Overview of density and volume per atom in crystals of space group P-6m2

The values of density and volume per atom shown here for 8 crystals of space group P-6m2 come from LDA calculations carried out in the unnamed plane-wave code. The column for mean atomic mass is derived from the formula alone and is not a calculated result.

| crystal | density (g/cm³) | mean atomic mass (u) | volume per atom (Å³) |
|---|---|---|---|
| WC | 16.06 | 97.93 | 10.13 |
| In2Bi | 8.95 | 146.21 | 27.13 |
| InSe | 5.79 | 96.90 | 27.80 |
| RbCdCO3F | 4.78 | 39.55 | 13.75 |
| Ti3Al | 4.41 | 42.65 | 16.05 |
| KCdCO3F | 4.16 | 32.93 | 13.15 |
| B2SbN | 3.98 | 39.35 | 16.42 |
| Ca3Mg | 1.75 | 36.13 | 34.28 |

- There is a general tendency here: where the density is higher, the mean atomic mass is usually higher as well.
- This does not hold for WC and In2Bi. The density of WC is higher (16.06 g/cm³ against 8.95 g/cm³), but its mean atomic mass of 97.93 u is lower than the 146.21 u of In2Bi.
- Although the atoms of In2Bi are heavier, it is the less dense of the two because they take up more room (27.13 Å³ per atom against 10.13 Å³ for WC).
- In this set, Ca3Mg has the lowest density, at 1.75 g/cm³, and WC the highest density, at 16.06 g/cm³.